**Films that contain oxygen: ionisation energy and minimum direct gap**

The following table contains the ionisation energy and minimum direct gap of 9 films that contain oxygen. None of the values are measured. They were obtained from calculations with r2SCAN in VASP. All structures had first been relaxed using PBEsol, and these calculations start from the relaxed geometries.

```
crystal	crystal structure	film	ionisation energy (eV)	minimum direct gap (eV)
LiNbO2(11-20)	P6_3/mmc	5.8 Å	2.7	0.18
LaYO3(010)	P2_1/m	5.6 Å	4.0	3.13
Rh2O3(0001)	R-3c	6.9 Å	5.0	0.62
SrZrO3(100)	Pnma	8.7 Å	6.1	4.11
HfO2(100)	P4_2/nmc	3.6 Å	6.4	4.42
Lu2O3(0001)	P-3m1	16.9 Å	7.0	4.82
SnO2(110)	rutile	10.1 Å	7.6	1.20
TiO2(100)	P4_2/mnm	6.9 Å	8.2	2.51
GeSnO4(100)	P-42_1m	9.2 Å	8.4	2.20
```

The values of minimum direct gap span the interval between LiNbO2(11-20), at 0.18 eV, and Lu2O3(0001), at 4.82 eV. Sorting the crystals by minimum direct gap reveals no consistent pattern in their ionisation energy.